The following table holds results for 9 crystals that contain selenium, namely their mean nearest-neighbour distance, minimum direct gap and density. These were computed with PBE in VASP. The mean atomic mass follows from the formula of each crystal, so it is known before any calculation is run.

| crystal | structure | mean nearest-neighbour distance (Å) | mean atomic mass (u) | minimum direct gap (eV) | density (g/cm³) |
|---|---|---|---|---|---|
| Ba3Se2S | P-6m2 | 3.290 | 100.33 | 2.2 | 4.62 |
| ZnSeO4 | Cmcm | 1.735 | 34.72 | 2.2 | 4.45 |
| Sc2PbB2Se7 | R32 | 2.179 | 72.63 | 1.9 | 3.48 |
| Mg3ZnSe2S2 | I4/mmm | 2.660 | 45.04 | 1.2 | 3.93 |
| BeCd3SeS3 | P3m1 | 2.436 | 65.17 | 1.0 | 4.51 |
| MgCd3Se4 | Amm2 | 2.642 | 84.68 | 0.9 | 4.84 |
| MgPb2SeS2 | P-3m1 | 2.869 | 96.97 | 0.9 | 6.50 |
| ZnCd3Se3S | R3m | 2.508 | 83.95 | 0.7 | 5.13 |
| Zn3HgSe4 | P3m1 | 2.509 | 89.08 | 0.1 | 5.85 |

A similar density does not mean a similar minimum direct gap here. The density is 4.45 g/cm³ for ZnSeO4 and 4.51 g/cm³ for BeCd3SeS3, while the minimum direct gap is 2.2 eV and 1.0 eV. In this table, a higher density mostly goes along with a smaller minimum direct gap. Mg3ZnSe2S2 and Ba3Se2S are one counterexample. The density of Ba3Se2S (4.62 g/cm³) is higher than that of Mg3ZnSe2S2 (3.93 g/cm³), but the minimum direct gap of Ba3Se2S (2.2 eV) is larger than that of Mg3ZnSe2S2 (1.2 eV).